Crystals that contain cobalt compared by formation energy and net spin moment per atom outside the frozen 4f shells

This table gives the formation energy and net spin moment per atom outside the frozen 4f shells of 12 crystals that contain cobalt. The figures were calculated, using PBE within VASP.

```
crystal	structure	formation energy (eV/atom)	net moment per atom, without frozen 4f (μB)
Pr3CoGe2	Pnma	-0.639	0.000
PrGaCo	Pnma	-0.390	0.000
SmCo3P7	R-3c	-0.329	0.000
Dy2Ga7Co3Ge2	Cmcm	-0.450	0.000
Tm3Al5Co	R-3	-0.372	0.000
Sm9Co5Si8	Immm	-0.626	0.007
SmCo4P2	P4_2/mnm	-0.711	0.293
Ho5Mn3Co18B4	P6/mmm	-0.246	0.705
SmMg2Co9	P6_3/mmc	-0.048	1.067
Pr2Ga2Co15	R-3m	-0.064	1.099
Dy2Fe11Co6C3	R-3m	-0.085	1.263
LaHoMn2Co8	Immm	-0.040	1.482
```

The net spin moment per atom outside the frozen 4f shells and the formation energy tend to rise together: a larger net spin moment per atom outside the frozen 4f shells mostly goes with a higher formation energy. Compare SmCo4P2 with PrGaCo. The net spin moment per atom outside the frozen 4f shells is 0.293 μB for SmCo4P2 and 0.000 μB for PrGaCo, so SmCo4P2 has the larger net spin moment per atom outside the frozen 4f shells, but its formation energy is lower: -0.711 eV/atom against -0.390 eV/atom. The formation energy ranges from -0.711 eV/atom for SmCo4P2 up to -0.040 eV/atom for LaHoMn2Co8.